Density of states near the Fermi level and defect formation energy for a set of boron interstitials

Each row gives the calculated density of states near the Fermi level and defect formation energy of one of 8 boron interstitials (PBE, VASP).

```
crystal      crystal structure                            defect  DOS within 0.4 eV of the Fermi level (states/eV per atom)  defect formation energy (eV)
TaMoN                   P4/nmm  B interstitial, cell of 25 atoms                                                       0.32                           2.0
HfTi2N3                  P-3m1  B interstitial, cell of 25 atoms                                                       0.38                           4.9
Hf                         hcp  B interstitial, cell of 37 atoms                                                       0.87                          -0.6
Hf3Ge2                  P4/mbm  B interstitial, cell of 31 atoms                                                       0.56                          -0.1
TaNbN                     P31m  B interstitial, cell of 28 atoms                                                       0.46                           0.8
Ti                         hcp  B interstitial, cell of 37 atoms                                                       1.20                          -0.3
Ru2B3                 P6_3/mmc  B interstitial, cell of 41 atoms                                                       0.31                           2.3
Co2Ni2Si7Ge               Fmm2  B interstitial, cell of 25 atoms                                                       0.25                           3.2
```

The density of states near the Fermi level is highest for the B interstitial in Ti, at 1.20 states/eV per atom, and lowest for the B interstitial in Co2Ni2Si7Ge, at 0.25 states/eV per atom. In most pairs of crystals, the one with the higher density of states near the Fermi level has the lower defect formation energy. Compare the B interstitial in HfTi2N3 and the B interstitial in Ru2B3: the density of states near the Fermi level is 0.38 states/eV per atom against 0.31 states/eV per atom, so higher for the B interstitial in HfTi2N3, but the defect formation energy of the B interstitial in HfTi2N3, 4.9 eV, is higher than the 2.3 eV of the B interstitial in Ru2B3. Defect energies are for neutral defects, with atoms exchanged with the pure elements.